We ran optB88-vdW in SIESTA on 8 point defects in crystals that contain silicon. What came out is the maximum atomic spin moment and gap between filled and empty levels you see in the table. We didn't relax the structures in this step. They'd been relaxed with PBEsol before.

```
crystal	crystal structure	defect	max. spin moment of an atom (μB)	gap between filled and empty levels (eV)
SiO2	P1	F-doped, cell of 24 atoms	0.66	1.7
Si2GeSnO8	C2	Fe-doped, cell of 48 atoms	3.05	0.7
Si2Ge3Sn	Imm2	V-doped, cell of 30 atoms	1.33	0.2
In2SiGeO7	Cm	16.7% Mg	0.27	0.1
Y2Si2O7	C2/m	In-doped, cell of 33 atoms	0.36	0.1
Si3N4	P6_3/m	N vacancy (site 1 of 2), cell of 41 atoms	0.20	0.0
Si3Ge3N8	C2	Ge vacancy (site 1 of 2), cell of 27 atoms	0.58	0.0
Sc2ZnSiO6	P2_1/c	Si-on-Zn antisite, cell of 40 atoms	0.24	0.0
```

Which crystal has the largest maximum atomic spin moment? That's Fe-doped Si2GeSnO8, at 3.05 μB. The smallest belongs to the N vacancy in Si3N4, at 0.20 μB. Now compare the gap between filled and empty levels with the maximum atomic spin moment. A larger gap between filled and empty levels mostly comes with a larger maximum atomic spin moment. The trend isn't perfect. Compare In2SiGeO7 with 16.7% Mg with the Ge vacancy in Si3Ge3N8. Gap between filled and empty levels: 0.1 eV and 0.0 eV. Maximum atomic spin moment: 0.27 μB and 0.58 μB. So In2SiGeO7 with 16.7% Mg has the larger gap between filled and empty levels, but its maximum atomic spin moment is smaller. Average the maximum atomic spin moment over the 4 crystals that contain germanium. You get 1.31 μB. Over the rest, 0.36 μB.